Below are 7 crystals of space group Fmm2 that contain antimony with their lattice parameter a, formation energy and band gap. All values were calculated with PBEsol using Quantum ESPRESSO.

| crystal | a (Å) | formation energy (eV/atom) | band gap (eV) |
|---|---|---|---|
| Al3InSb2As2 | 8.48 | −0.2128 | 0.469 |
| Ca12BiSb3P2O3 | 6.47 | −1.6764 | 0.953 |
| Al2Ga2Sb3As | 8.51 | −0.1703 | 0.303 |
| Ca12Bi2Sb3PO3 | 6.54 | −1.6513 | 0.846 |
| AlIn3Sb2As2 | 8.73 | −0.1461 | 0.000 |
| Al2GaInSb2As2 | 8.48 | −0.1941 | 0.243 |
| AlAg12SiSb2 | 9.33 | 0.0272 | 0.000 |

Lattice parameter a and formation energy tend to rise together in this table. The largest lattice parameter a in the table belongs to AlAg12SiSb2 (9.33 Å), the smallest to Ca12BiSb3P2O3 (6.47 Å). For the 4 crystals that contain arsenic, the mean lattice parameter a is 8.55 Å, against 7.45 Å for the others.